# Minimum direct gap, electron affinity and ionisation energy of films with (11-20) faces

Below are the minimum direct gap, electron affinity and ionisation energy of 11 films with (11-20) faces. We calculated them with revPBE, using VASP. The structures were relaxed beforehand with PBEsol.

| crystal | crystal structure | film | minimum direct gap (eV) | electron affinity (eV) | ionisation energy (eV) |
|---|---|---|---|---|---|
| Al2AsP(11-20) | R3m | 17.8 Å | 1.466 | 4.4 | 5.385 |
| YNbSN2(11-20) | P-6m2 | 7.3 Å | 0.788 | 4.6 | 5.357 |
| CdHgTeS(11-20) | R3m | 8.7 Å | 1.218 | 4.0 | 5.230 |
| GaAlAs2(11-20) | R3m | 8.0 Å | 1.522 | 4.0 | 5.088 |
| Si2GeC(11-20) | R3m | 3.5 Å | 1.067 | 4.1 | 4.946 |
| AsP(11-20) | – | 9 Å, As at the surface | 0.195 | 4.6 | 4.833 |
| Si2GeSn(11-20) | R3m | 8.2 Å, H-capped | 1.180 | 3.4 | 4.559 |
| GeSn2Te2Se(11-20) | P3m1 | 4.3 Å | 0.918 | 3.7 | 4.515 |
| ScAlN2(11-20) | P3m1 | 8.3 Å | 2.257 | 2.0 | 4.136 |
| GeSn2C(11-20) | R3m | 7.8 Å | 0.355 | 3.9 | 4.131 |
| ZrSiC2(11-20) | R3m | 9.9 Å | 0.921 | 2.7 | 3.464 |

ScAlN2(11-20) has an ionisation energy of 4.136 eV, and GeSn2C(11-20) one of 4.131 eV. That is nearly the same. Yet the electron affinity is 2.0 eV for ScAlN2(11-20) and 3.9 eV for GeSn2C(11-20). Compare the ionisation energy with the electron affinity. In most cases the crystal whose ionisation energy is higher also has the larger electron affinity. CdHgTeS(11-20) is an exception. Its ionisation energy is higher than that of AsP(11-20) (5.230 eV against 4.833 eV). Yet its electron affinity is smaller: 4.0 eV against 4.6 eV. Take the averages. The 3 crystals that contain arsenic come to 4.3 eV in electron affinity, and the rest to 3.5 eV.